This table gives calculated outward shift of the neighbours, defect formation energy, gap between filled and empty levels and maximum shift of a host atom for 7 point defects in crystals that contain sulfur. The method is r2SCAN, and the calculations were done in VASP 6.6.1.

```
crystal     crystal structure                               defect  mean outward shift of neighbours (Å)  defect formation energy (eV)  gap between filled and empty levels (eV)  max. shift of a host atom (Å)
ReSeS                   F-43m   S-on-Se antisite, cell of 24 atoms                                 -0.03                        -0.062                                     0.600                            0.0
HfSiS                  P4/nmm          S vacancy, cell of 23 atoms                                  0.01                         3.873                                     0.000                            0.1
Cd3SeS2                  Imm2   S-on-Se antisite, cell of 30 atoms                                 -0.09                        -0.090                                     1.327                            0.1
Ba2Li2CS                P-6m2          S vacancy, cell of 23 atoms                                 -0.12                         5.184                                     0.400                            0.1
Hf2Sn2SeS7                 Cm  Sn-on-Hf antisite, cell of 24 atoms                                  0.02                         3.764                                     0.707                            0.1
KPt2S3                   R-3m   Pt-on-S antisite, cell of 24 atoms                                  0.03                         2.667                                     1.345                            0.2
MgSc2S4                spinel   Mg-on-S antisite, cell of 28 atoms                                  0.56                         4.990                                     0.000                            2.0
```

Among these crystals, the Mg-on-S antisite in MgSc2S4 has the largest outward shift of the neighbours (0.56 Å) and the S vacancy in Ba2Li2CS the smallest outward shift of the neighbours (-0.12 Å). As a rule here, the maximum shift of a host atom is larger in crystals whose outward shift of the neighbours is larger. Compare the S-on-Se antisite in ReSeS with the S vacancy in Ba2Li2CS. With -0.03 Å against -0.12 Å, the S-on-Se antisite in ReSeS has the larger outward shift of the neighbours. Its maximum shift of a host atom, however, is smaller, at 0.0 Å against 0.1 Å. Defect energies are for neutral defects, with atoms exchanged with the pure elements.